**Computed minimum direct gap, mean nearest-neighbour distance and density for crystals that contain mercury**

For 8 crystals that contain mercury, the minimum direct gap, mean nearest-neighbour distance and density were calculated with WC. The calculations were performed with GPAW 26.7.0, and the results are collected in the table. The column for the mean atomic mass contains no calculated results, since this quantity is determined by the formula.

```
crystal             minimum direct gap (eV)  mean nearest-neighbour distance (Å)  mean atomic mass (u)  density (g/cm³)
BeCd2HgSe4 (Pmm2)                     0.404                               2.4385                    94             6.22
Zn3HgSe2S2 (P3m1)                     0.685                               2.3851                    77             5.76
Zn3Hg3Se2S4 (P3m1)                    0.231                               2.4244                    90             6.41
MgHgS2 (P6_3mc)                       0.741                               2.4794                    72             4.98
HgAs2O6 (P-31m)                       1.461                               1.9136                    50             7.07
BeCd2HgTe4 (Pmm2)                     0.614                               2.6250                   118             6.39
Be3HgSe2S2 (P3m1)                     1.344                               2.1831                    56             5.15
ZnHgS2 (P6_3mc)                       0.362                               2.3779                    83             6.16
```

A systematic dependence of the mean atomic mass on the density cannot be identified from these data. A similar density does not imply a similar mean atomic mass, as the comparison of Zn3Hg3Se2S4 (6.41 g/cm³, 90 u) with BeCd2HgTe4 (6.39 g/cm³, 118 u) shows.